Calculated volume per atom and density for crystals of space group R3m

For 11 crystals of space group R3m we calculated the volume per atom and density with PET-OMat-S in UPET 0.3.1, and the results are gathered in the table below. The mean atomic mass in the table was not calculated but simply worked out from each formula.

| crystal | volume per atom (Å³) | density (g/cm³) | mean atomic mass (u) |
|---|---|---|---|
| Hf2CoCuGe2 | 17.043 | 10.145 | 104.1 |
| PtGeTeS | 20.654 | 8.590 | 106.8 |
| SnPb4TeS4 | 28.209 | 7.083 | 120.3 |
| SbAs | 26.488 | 6.165 | 98.3 |
| GaInBiAs | 31.549 | 6.164 | 117.1 |
| Ga2BiSb | 31.904 | 6.118 | 117.5 |
| InBSb2 | 25.963 | 5.902 | 92.3 |
| VCoNiSi3 | 13.217 | 5.294 | 42.1 |
| TiAl2Co | 14.667 | 4.550 | 40.2 |
| Al5CoNi | 14.092 | 4.251 | 36.1 |
| Be2Cd5S7 | 22.667 | 4.210 | 57.5 |

The mean atomic mass and the density broadly move together here, with a higher mean atomic mass typically paired with a higher density. Ga2BiSb and Hf2CoCuGe2 break the pattern: Ga2BiSb has the higher mean atomic mass of the two (117.5 u versus 104.1 u), and still its density (6.118 g/cm³) is lower than that of Hf2CoCuGe2 (10.145 g/cm³). Ga2BiSb ends up less dense than Hf2CoCuGe2 even though its atoms are heavier. The explanation lies in the volume per atom, 31.904 Å³ for Ga2BiSb against 17.043 Å³ for Hf2CoCuGe2, because density is the mean atomic mass divided by that volume.